### Entropy at 298 K, mean nearest-neighbour distance and Grüneisen parameter of crystals that contain tellurium

For 15 crystals that contain tellurium, the table gives entropy at 298 K, mean nearest-neighbour distance and Grüneisen parameter. The values come from PBEsol calculations run in VASP 6.6.1. Only the mean atomic mass is not calculated. It is fixed by the formula.

| crystal | structure | entropy at 298 K (J/(K·mol of atoms)) | mean atomic mass (u) | mean nearest-neighbour distance (Å) | Grüneisen parameter at 300 K |
|---|---|---|---|---|---|
| GaInCdTe4 | I-4 | 45.47 | 115.3 | 2.688 | 0.686 |
| AgSbTe2 | R-3m | 49.29 | 121.2 | 2.965 | 2.314 |
| ZnHg2Te3 | I-4m2 | 49.16 | 141.6 | 2.732 | 0.732 |
| Na5Li3Te4 | P-43m | 38.21 | 53.8 | 3.005 | 1.345 |
| Hg4Te3Se | P-43m | 52.59 | 158.0 | 2.741 | 0.515 |
| ZnCu2GeTe4 | I-42m | 40.65 | 96.9 | 2.558 | 0.932 |
| Li8TeS3 | Pm-3m | 22.70 | 23.3 | 2.515 | 1.292 |
| Zn2CdTeS2 | P3m1 | 36.15 | 72.5 | 2.430 | 0.730 |
| Zn2HgTeS2 | P3m1 | 38.62 | 87.2 | 2.432 | 0.685 |
| Be2TeS | P-4m2 | 21.17 | 44.4 | 2.218 | 0.900 |
| Zn3HgTe4 | P-43m | 43.91 | 113.4 | 2.659 | 0.826 |
| Bi4Te3 | R-3m | 52.05 | 174.1 | 3.095 | 1.319 |
| KCuTe | P6_3/mmc | 43.10 | 76.7 | 2.882 | 1.335 |
| K3La2YTe6 | C2/m | 45.96 | 104.1 | 3.203 | 1.366 |
| CaPbTe2 | P4/mmm | 48.51 | 125.6 | 3.190 | 2.180 |

On the whole, mean atomic mass follows entropy at 298 K: where the entropy at 298 K is higher, the mean atomic mass tends to be higher. The trend does not hold for AgSbTe2 and ZnHg2Te3. Although the entropy at 298 K of AgSbTe2 is higher (49.29 J/(K·mol of atoms) versus 49.16 J/(K·mol of atoms)), its mean atomic mass is lower (121.2 u versus 141.6 u). At the top of the range in entropy at 298 K stands Hg4Te3Se with 52.59 J/(K·mol of atoms). At the bottom stands Be2TeS with 21.17 J/(K·mol of atoms).